# Crystals of space group R3: formation energies

We calculated the formation energies of 12 crystals of space group R3. The method was PBEsol, and the program was GPAW 26.7.0. The mean atomic mass is given for reference. It is obtained from the formula, not from the calculations.

```
crystal      mean atomic mass (u)  formation energy (eV/atom)
LaLuYScO6                      54                      −3.499
Pt4Bi5P3                      160                      −0.300
AlGaIn2Se6                     80                      −0.535
Sc2Al5InO12                    27                      −2.970
Fe4Si3Ge                       48                      −0.492
Ru4GeSn3                      104                      −0.114
FeNi3Si4                       43                      −0.578
Ti2MnCoO6                      31                      −2.241
Sc2AlGaSe6                     66                      −1.104
Ru4SiGe3                       81                      −0.406
TiIn3O6                        49                      −1.923
GaAu4Sb                       163                      −0.006
```

Of all crystals listed, GaAu4Sb has the highest formation energy (−0.006 eV/atom). LaLuYScO6 has the lowest formation energy (−3.499 eV/atom). The mean atomic mass generally increases with the formation energy. This holds for most, though not necessarily all, of the crystals.

An example against the trend is Fe4Si3Ge. Its formation energy of −0.492 eV/atom exceeds the −1.104 eV/atom of Sc2AlGaSe6. Its mean atomic mass of 48 u is nonetheless lower than that of Sc2AlGaSe6, which is 66 u. The tendency also fails for FeNi3Si4 compared with LaLuYScO6. The formation energy is −0.578 eV/atom for FeNi3Si4 and −3.499 eV/atom for LaLuYScO6, so FeNi3Si4 has the higher formation energy. The mean atomic mass is 43 u for FeNi3Si4 and 54 u for LaLuYScO6, so that of FeNi3Si4 is lower. The 4 crystals that contain oxygen have a mean formation energy of −2.658 eV/atom. For the others, the mean is −0.442 eV/atom.